Each row of the table corresponds to one of 8 point defects in crystals that contain zinc and gives its change in volume per atom, distance to the site's neighbours and gap between filled and empty levels. The values were calculated with HISS using the unnamed plane-wave code.

\begin{tabular}{lrrrrr}
\hline
crystal & crystal structure & defect & change in volume (\%) & mean distance to neighbours (Å) & gap between filled and empty levels (eV) \\
\hline
TiZnO3 & R-3 & Hg-doped, cell of 40 atoms & 2.29 & 2.3076 & 5.266 \\
ZnGa2S4 & P-42m & Cd-doped, cell of 28 atoms & 2.19 & 2.4930 & 3.694 \\
InGaZnO4 & R3m & Ag-doped, cell of 28 atoms & -0.30 & 2.1696 & 2.487 \\
ZnS & P6\_3mc & 6.25\% Sn & 3.34 & 2.6812 & 2.001 \\
ZnTe & wurtzite & Pb-doped, cell of 36 atoms & 3.01 & 3.0375 & 1.837 \\
Cu2ZnSnS4 & I-42m & Ge-doped, cell of 32 atoms & 2.31 & 2.5708 & 1.077 \\
ZnSnAs2 & I-42d & Pb-doped, cell of 32 atoms & 0.59 & 2.6665 & 0.949 \\
Ca3Zn2Cu2P4 & P-3m1 & Sb-doped, cell of 33 atoms & 2.73 & 2.5207 & 0.823 \\
\hline
\end{tabular}

Among the crystals listed, the largest change in volume per atom belongs to ZnS with 6.25% Sn (3.34 %) and the smallest change in volume per atom to Ag-doped InGaZnO4 (−0.30 %). A larger change in volume per atom mostly goes together with a larger distance to the site's neighbours in this set, with some exceptions. One departure from this trend is Hg-doped TiZnO3: its change in volume per atom of 2.29 % is larger than that of Pb-doped ZnSnAs2 (0.59 %), yet its distance to the site's neighbours, 2.3076 Å, is smaller than the 2.6665 Å of Pb-doped ZnSnAs2.